# Band gap, effective hole mass, electron affinity and ionisation energy of single layers

Here are calculated band gap, effective hole mass, electron affinity and ionisation energy for 15 single layers. The calculations were done with LDA in GPAW. Before these calculations, the structures had been relaxed with PBE+D3(BJ).

```
crystal      band gap (eV)  hole mass (mₑ)  electron affinity (eV)  ionisation energy (eV)
TiSn2S6              0.428             0.3                   6.077                     6.5
Zr2Hf2Se3S5          0.431             0.2                   5.585                     6.0
ZrHf2TiS8            0.483             0.2                   5.853                     6.3
Sb4Se3S3             0.514             0.5                   5.055                     5.6
Sb6Te8S              0.668             0.4                   4.329                     5.0
BiSb5Te6Se3          0.692             0.2                   4.360                     5.1
HfSn2S6              0.799             0.3                   5.907                     6.7
HfS3                 0.884             0.4                   5.170                     6.1
MoSe2                1.529             0.7                   4.032                     5.6
WMo2Se2S4            1.715             0.6                   4.163                     5.9
WMoS4                1.777             0.5                   4.284                     6.1
Mg4H2O5              2.708             0.7                   1.133                     3.8
SiS2                 3.109             1.4                   3.537                     6.6
MgI2                 3.791             0.9                   2.878                     6.7
Si3As2O9             5.288             7.1                   1.473                     6.8
```

On the whole, band gap rises with effective hole mass in this table, with some exceptions. One exception is Sb4Se3S3: its effective hole mass is larger than that of HfSn2S6 (0.5 mₑ against 0.3 mₑ), yet its band gap is smaller (0.514 eV against 0.799 eV). I also found TiSn2S6 and BiSb5Te6Se3 going against it. With 0.3 mₑ against 0.2 mₑ, TiSn2S6 has a larger effective hole mass than BiSb5Te6Se3, while its band gap of 0.428 eV is smaller than that of BiSb5Te6Se3, which is 0.692 eV.